Overview of formation energy, minimum optical phonon frequency, Drude plasma energy and product of resistivity and mean free path in crystals of three elements

For this table we calculated the formation energy, minimum optical phonon frequency, Drude plasma energy and product of resistivity and mean free path of 7 crystals of three elements, using PBEsol as implemented in the unnamed plane-wave code.

| crystal | formation energy (eV/atom) | min. optical phonon at Γ (cm⁻¹) | Drude plasma energy (eV) | resistivity × mean free path (×10⁻¹⁶ Ω m²) |
|---|---|---|---|---|
| Al3Cu2Ag (P4/mmm) | −0.12 | 52.5 | 7.62 | 8.493 |
| In4AuPd (P4/mmm) | −0.33 | 66.5 | 7.41 | 10.702 |
| Zr2WN3 (P-3m1) | −1.29 | 115.2 | 7.16 | 7.070 |
| AgRh2Ru (P3m1) | 0.21 | 67.7 | 5.83 | 6.383 |
| NiPdSi4 (P4/mmm) | −0.35 | 106.2 | 5.51 | 12.636 |
| Hf2TiN (Cmmm) | −0.89 | 117.6 | 3.57 | 14.947 |
| Sr3MgO (Pm-3m) | −1.09 | 88.8 | 2.89 | 23.665 |

The highest formation energy in this set belongs to AgRh2Ru (0.21 eV/atom). The lowest belongs to Zr2WN3 (−1.29 eV/atom). Looking at minimum optical phonon frequency and formation energy side by side, most crystals with a higher minimum optical phonon frequency show a lower formation energy. One exception is AgRh2Ru. Its minimum optical phonon frequency is higher than that of Al3Cu2Ag (67.7 cm⁻¹ against 52.5 cm⁻¹), yet its formation energy is higher (0.21 eV/atom against −0.12 eV/atom).